The table lists 10 crystals that contain tin with their effective electron mass and band gap, calculated with MS2 in GPAW 26.7.0. Before these calculations, the crystal structures had been relaxed with r2SCAN. Calculations of this kind do not show whether all of these crystals can be made. Some of them exist only on paper.

| crystal | structure | electron mass (mₑ) | band gap (eV) |
|---|---|---|---|
| HfSnO4 | P-4m2 | 0.29 | 2.243 |
| Mg2GeSnO6 | Cc | 0.36 | 2.475 |
| Tl2GeSnCl6 | Pm | 1.09 | 3.087 |
| Si2GeSnO8 | C2 | 0.59 | 3.896 |
| Si2GeSnO8 | Imm2 | 0.30 | 3.146 |
| K2GeSnCl6 | Pm | 1.74 | 3.230 |
| Cs2GeSnCl6 | Pm | 2.16 | 3.673 |
| SiGe2SnO8 | C2/m | 0.25 | 2.076 |
| SrSnO3 | cubic perovskite | 0.21 | 1.816 |
| BaSrHfSnO6 | F-43m | 0.35 | 4.493 |

Among these crystals, SrSnO3 has the smallest band gap, 1.816 eV, while that of BaSrHfSnO6 is largest, 4.493 eV. Crystals with a larger band gap mostly have a larger effective electron mass as well.

For BaSrHfSnO6 and Tl2GeSnCl6, the band gap is 4.493 eV and 3.087 eV, and the effective electron mass is 0.35 mₑ and 1.09 mₑ. Here the crystal with the larger band gap has the smaller effective electron mass, against the tendency. Another exception is Si2GeSnO8 (C2) compared with K2GeSnCl6. Although Si2GeSnO8 (C2) has the larger band gap, 3.896 eV against 3.230 eV for K2GeSnCl6, it has a smaller effective electron mass: 0.59 mₑ against 1.74 mₑ.